# Crystals that contain caesium: mean nearest-neighbour distance and density

Calculated values of mean nearest-neighbour distance and density for 9 crystals that contain caesium follow. Method: PET-MAD-S 1.6. Program: UPET. Mean atomic mass is derived from composition and is not a calculated result.

```
crystal	mean nearest-neighbour distance (Å)	density (g/cm³)	mean atomic mass (u)
CsRbNa2Be2F8 (P3)	1.84	3.0	31.03
Cs2CdSe2O6 (R-3m)	2.04	5.1	57.47
Cs2AgBiF6 (Fm-3m)	2.49	5.6	69.67
CsW3Cl9 (P-3)	2.51	4.9	77.19
CsAgCl2 (Cmcm)	2.80	4.3	77.92
CsLaS2 (R-3m)	3.07	4.3	83.98
Cs2Pt3S4 (Fmmm)	2.66	6.6	108.81
CsRbSnI5Br (Imm2)	3.09	4.5	116.83
CsInI4 (Cmmm)	3.05	4.1	125.89
```

The highest density belongs to Cs2Pt3S4 (6.6 g/cm³), the lowest density to CsRbNa2Be2F8 (3.0 g/cm³). No clear link between density and mean nearest-neighbour distance appears here.